Using LDA in VASP 6.6.1, we calculated the Debye temperature and minimum optical phonon frequency of 10 crystals of space group Imm2, and the results are listed below.

\begin{tabular}{lrr}
\hline
crystal & elastic Debye temperature (K) & min. optical phonon at Γ (cm⁻¹) \\
\hline
YScInN3 & 591.3 & 122.1 \\
Ga3SbAsP & 330.9 & 58.8 \\
TaNbAs2 & 401.8 & 135.1 \\
ZnHg2Te3 & 163.3 & 26.5 \\
Al2Ga2InP5 & 426.7 & 64.7 \\
Al4GaAs5 & 374.8 & 67.7 \\
MgZn2Se3 & 262.4 & 66.5 \\
In2BAsP2 & 367.3 & 62.4 \\
Si4GeSn5 & 313.0 & 53.2 \\
Al2Ga2InAs5 & 328.8 & 50.4 \\
\hline
\end{tabular}

- For Debye temperature, the extremes are YScInN3 (591.3 K), with the highest value, and ZnHg2Te3 (163.3 K), with the lowest value.
- Crystals with a higher Debye temperature tend to have a higher minimum optical phonon frequency as well, though there are exceptions.
- Counterexample: Ga3SbAsP, Debye temperature 330.9 K, minimum optical phonon frequency 58.8 cm⁻¹, against MgZn2Se3, Debye temperature 262.4 K, minimum optical phonon frequency 66.5 cm⁻¹. The Debye temperature is higher for Ga3SbAsP, the minimum optical phonon frequency lower.
- Likewise, the Debye temperature of Al2Ga2InP5 (426.7 K) is higher than that of Al4GaAs5 (374.8 K), yet the minimum optical phonon frequency of Al2Ga2InP5 is lower, at 64.7 cm⁻¹ against 67.7 cm⁻¹.
- Splitting the table, the 4 entries that contain indium come out at a mean Debye temperature of 428.5 K, compared with 307.7 K for the remainder.